For each of the 15 films with (110) faces below, the density of states near the Fermi level and maximum atomic spin moment were calculated with LDA, using FLEUR MaX-R8.1. The crystal structures were relaxed beforehand with PBEsol.

| crystal | crystal structure | film | DOS within 0.2 eV of the Fermi level (states/eV per atom) | max. spin moment of an atom (μB) |
|---|---|---|---|---|
| MnFe(110) | CsCl type | 5.9 Å | 1.7 | 1.690 |
| Co(110) | – | 9 Å, Co at the surface | 1.2 | 1.801 |
| GdYN2(110) | P4/mmm | 9.8 Å | 0.0 | 6.891 |
| Fe2Ni2Ru(110) | – | 8 Å, Ru at the surface | 1.3 | 2.496 |
| Ti2ZnAg(110) | P4/mmm | 4.0 Å | 1.4 | 0.648 |
| NiRh2(110) | – | 8 Å, Ni at the surface | 1.9 | 0.517 |
| AlFe(110) | CsCl type | 10.1 Å | 1.1 | 1.693 |
| FeRh2(110) | – | 8 Å, Fe at the surface | 1.5 | 2.915 |
| HoSb(110) | rock salt | 4.3 Å | 9.1 | 3.581 |
| RaMo2(110) | – | 11 Å, Mo at the surface | 7.3 | 0.000 |
| Al2CoCu(110) | P4/mmm | 10.1 Å | 0.6 | 0.001 |
| Fe(110) | – | 14 Å, Fe at the surface | 1.1 | 2.312 |
| AlCo2Ru(110) | – | 8 Å, Ru at the surface | 1.3 | 1.015 |
| NiAu2(110) | – | 9 Å, Ni at the surface | 1.2 | 0.487 |
| FeNi4Pt(110) | – | 8 Å, Fe at the surface | 1.2 | 3.002 |

In terms of maximum atomic spin moment, GdYN2(110) comes top with 6.891 μB and RaMo2(110) bottom with 0.000 μB. Within this set, the maximum atomic spin moment and the density of states near the Fermi level vary largely independently of each other.